## Table of volume per atom and band gap for crystals that contain iodine

The table lists the volume per atom and band gap of 10 crystals that contain iodine, calculated with rVV10 in the unnamed plane-wave code.

```
crystal,volume per atom (Å³),band gap (eV)
CoPd5I2 (I4/mmm),20.80,0.0
ZnAl2P2I2 (R3m),27.51,0.0
Ga2AsI (Cm),29.68,0.0
TiFeI6 (R3),34.74,0.2
GeSnI2Br2 (P2/m),35.43,1.5
InBiI2Br4 (P1),36.18,1.8
ZnI2 (P4_2/nmc),36.30,1.9
CdI2 (P4_2/nmc),40.96,1.7
SnI2 (CdI2 type),41.28,1.5
YPbPI2 (P-6m2),42.41,0.6
```

A larger volume per atom mostly goes with a larger band gap. One departure from this is found for YPbPI2 compared with InBiI2Br4. The volume per atom is larger for YPbPI2 (42.41 Å³ against 36.18 Å³), but the band gap is smaller (0.6 eV against 1.8 eV). Nearly equal values of the volume per atom are found for TiFeI6 and GeSnI2Br2 (34.74 Å³, 35.43 Å³), but the band gap is clearly different (0.2 eV against 1.5 eV).